**Calculated surface energy and mean nearest-neighbour distance of films with (11-20) faces that contain oxygen**

Below are 14 films with (11-20) faces that contain oxygen, each with its surface energy and mean nearest-neighbour distance as calculated with PET-MAD-S 1.6 in UPET.

| crystal | crystal structure | film | surface energy (J/m²) | mean nearest-neighbour distance (Å) |
|---|---|---|---|---|
| PbSbAsO6(11-20) | P312 | 5.2 Å | 0.71 | 1.853 |
| LaCuO2(11-20) | R-3m | 3.8 Å | 0.77 | 1.883 |
| YBiO3(11-20) | P3m1 | 5.6 Å | 0.79 | 2.140 |
| KSbO3(11-20) | R-3 | 8.1 Å | 0.80 | 2.085 |
| MgAlGaO4(11-20) | R3m | 6.3 Å | 0.98 | 1.849 |
| NaNbO3(11-20) | R3c | 11.0 Å | 0.99 | 1.964 |
| ZnO(11-20) | wurtzite | 9.9 Å | 1.17 | 1.919 |
| MoGeO2(11-20) | R-3m | 4.2 Å | 1.27 | 2.026 |
| ZnGeO3(11-20) | R-3 | 10.1 Å | 1.41 | 1.863 |
| LuYO3(11-20) | P6_3/mmc | 7.3 Å | 1.42 | 2.121 |
| ZnAlInO4(11-20) | R3m | 4.9 Å | 1.44 | 1.888 |
| CaSb2O6(11-20) | P-31m | 7.9 Å | 1.50 | 1.988 |
| LiVO2(11-20) | R-3m | 4.1 Å | 1.65 | 1.916 |
| CoPdO2(11-20) | R-3m | 4.3 Å | 2.01 | 1.870 |

The largest mean nearest-neighbour distance belongs to YBiO3(11-20) (2.140 Å), the smallest to MgAlGaO4(11-20) (1.849 Å). The surface energy does not follow the mean nearest-neighbour distance in any clear way here.